The table below lists the maximum gap near the Fermi level and change in volume per atom of 7 point defects in crystals that contain tin, as calculated with r2SCAN in the unnamed code.

| crystal | crystal structure | defect | max. gap near the Fermi level (eV) | change in volume (%) |
|---|---|---|---|---|
| Al2Ga2SnO8 | C2/m | 6.25% Cl | 2.83 | 7.430 |
| Ge3Sn | P3m1 | Al-doped, cell of 36 atoms | 0.20 | −0.007 |
| ThPdSn | half-Heusler | 25% As | 0.37 | −2.163 |
| ZnSnP2 | I-42d | Pd-doped, cell of 32 atoms | 0.67 | −2.091 |
| ZnAg2SnS4 | I-42m | Ge-doped, cell of 32 atoms | 0.76 | −1.679 |
| SnO2 | P4_2/mnm | Te-doped, cell of 24 atoms | 1.19 | 2.470 |
| Zn3Al2SnO8 | Cm | Ga-doped, cell of 28 atoms | 2.21 | 1.151 |

Looking at the change in volume per atom column, Al2Ga2SnO8 with 6.25% Cl stands at the top with 7.430 %, whereas ThPdSn with 25% As, at −2.163 %, has the smallest change in volume per atom of the table. For most pairs of crystals in the table, the one whose change in volume per atom is larger also has the larger maximum gap near the Fermi level.

A counterexample appears with Al-doped Ge3Sn and Pd-doped ZnSnP2: with −0.007 % against −2.091 %, Al-doped Ge3Sn has the larger change in volume per atom, and still its maximum gap near the Fermi level is smaller, at 0.20 eV compared with 0.67 eV. If the crystals that contain oxygen are taken separately, their 3 values of change in volume per atom average 3.684 %, whereas the others average −1.485 %.